The table below lists the band gaps of 8 crystals that contain scandium, as calculated with PBEsol in FLEUR. The crystal structures had been relaxed beforehand with PBE. The mean atomic mass given in the table is not a result of the calculations but follows directly from the formula.

| crystal | band gap (eV) | mean atomic mass (u) |
|---|---|---|
| Y4MgScOs2 (R-3m) | 0.000 | 101 |
| YScAl2N4 (Cmmm) | 0.742 | 30 |
| ScP (rock salt) | 0.000 | 38 |
| ScGaInN3 (P-3m1) | 0.852 | 45 |
| Y4MgScFe2 (R-3m) | 0.000 | 67 |
| Sc2AlInN4 (Cmmm) | 0.875 | 36 |
| ScAl3N4 (P-43m) | 3.148 | 23 |
| ScIn3N4 (Pm-3m) | 0.000 | 56 |

Separating out the 3 crystals that contain aluminium gives a mean band gap of 1.588 eV for this group and 0.170 eV for the others. Crystals with a larger band gap tend, on the whole, to have a lower mean atomic mass. ScGaInN3 departs from this tendency. Its band gap is larger than that of YScAl2N4 (0.852 eV against 0.742 eV), yet its mean atomic mass is higher (45 u against 30 u).

A calculation of this type says nothing about whether a given crystal can be made, and some of those listed here exist only on paper.